**The density of states near the Fermi level and mean nearest-neighbour distance of selected crystals of four elements, as calculated**

For 10 crystals of four elements, we report the density of states near the Fermi level and mean nearest-neighbour distance as obtained from calculations with PBEsol, run in VASP. The mean atomic mass listed here follows from the formula and is therefore independent of the calculations.

\begin{tabular}{lrrrr}
\hline
crystal & structure & DOS within 0.2 eV of the Fermi level (states/eV per atom) & mean nearest-neighbour distance (Å) & mean atomic mass (u) \\
\hline
Al3BAs2N2 & Pmm2 & 0.2 & 1.9368 & 33.7 \\
MgZn2CdO4 & P4mm & 0.1 & 2.0305 & 41.4 \\
Sr2NbWO6 & P4/m & 0.2 & 2.1437 & 54.8 \\
TiTaSn2O6 & Fm-3m & 0.3 & 2.1437 & 56.2 \\
MnCo2Ni4Pd & P-4m2 & 1.4 & 2.4851 & 64.2 \\
MnAlNiRh & Pmmm & 0.4 & 2.5286 & 60.9 \\
MnFeCoPt & Pmmm & 1.6 & 2.5377 & 91.2 \\
YGaFe3Bi & P-6m2 & 0.9 & 2.5776 & 89.2 \\
AlAuTeSe & P4/nmm & 0.3 & 2.6026 & 107.6 \\
CeIn3Cd2Rh & P-4m2 & 1.2 & 2.8591 & 116.0 \\
\hline
\end{tabular}

Of all entries, MnFeCoPt has the highest density of states near the Fermi level, at 1.6 states/eV per atom, while MgZn2CdO4 has the lowest density of states near the Fermi level, at 0.1 states/eV per atom. Looking at the mean atomic mass and the density of states near the Fermi level side by side, the two tend to increase together: a higher mean atomic mass mostly comes with a higher density of states near the Fermi level.

Set against MnCo2Ni4Pd, AlAuTeSe breaks the pattern: with 107.6 u its mean atomic mass is higher than the 64.2 u of MnCo2Ni4Pd, but with 0.3 states/eV per atom its density of states near the Fermi level is lower than the 1.4 states/eV per atom of MnCo2Ni4Pd. The 3 crystals that contain manganese have a mean density of states near the Fermi level of 1.1 states/eV per atom, compared with 0.5 states/eV per atom for the rest.